## Point defects in crystals that contain sulfur: calculated distance to the site's neighbours and maximum gap near the Fermi level

Listed here are 7 point defects in crystals that contain sulfur together with their distance to the site's neighbours and maximum gap near the Fermi level, as calculated in VASP at the rev-vdW-DF2 level.

```
crystal    crystal structure                      defect  mean distance to neighbours (Å)  max. gap near the Fermi level (eV)
Ge4TeSe2S                 Pm                    6.25% Ga                           2.8443                                0.31
WMo3Se3S5                 Pm  Cl-doped, cell of 24 atoms                           2.5309                                0.54
Ge4Se3S                   Pm                    6.25% Al                           2.5168                                0.37
SnSeS                   P3m1                    12.5% Al                           2.5009                                0.23
Mo2TeSeS2               P3m1  Cl-doped, cell of 24 atoms                           2.4890                                0.28
W3MoSe5S3               P3m1   P-doped, cell of 36 atoms                           2.4341                                0.30
W3MoS8                  Pmm2                     6.25% P                           2.4236                                0.65
```

Within this set, the maximum gap near the Fermi level and the distance to the site's neighbours vary largely independently of each other.